### Birefringence, band gap and electronic permittivity calculated for crystals that contain oxygen

This memo collects calculated birefringence, band gap and electronic permittivity for 6 crystals that contain oxygen. The calculations were run with r2SCAN+D3(BJ) in the unnamed code. All calculations used structures that had been relaxed beforehand with r2SCAN. The mean atomic mass column follows from the chemical formula and does not depend on the calculations.

| crystal | structure | birefringence, extraordinary less ordinary index | band gap (eV) | electronic relative permittivity | mean atomic mass (u) |
|---|---|---|---|---|---|
| LiAlO2 | R3m | -0.047 | 2.797 | 2.865 | 16.48 |
| ScZnGaO4 | R3m | -0.030 | 2.936 | 4.041 | 34.87 |
| Al2O3 | R-3c | -0.009 | 7.138 | 3.058 | 20.39 |
| SrTiO3 | I4/mcm | 0.002 | 2.311 | 5.648 | 36.70 |
| LiTaO3 | R3c | 0.009 | 4.356 | 4.628 | 47.18 |
| ZnAlGaO4 | R3m | 0.025 | 2.525 | 3.619 | 32.30 |

In most cases, a higher electronic permittivity goes together with a higher mean atomic mass. One exception: SrTiO3 has a higher electronic permittivity than LiTaO3 (5.648 against 4.628), while the mean atomic mass of SrTiO3 is lower (36.70 u against 47.18 u).

Of the crystals in the table, SrTiO3 has the highest electronic permittivity, at 5.648, and LiAlO2 has the lowest, at 2.865. Taking the 3 crystals that contain aluminium as one group, their mean electronic permittivity is 3.181. The remaining crystals have a mean of 4.772.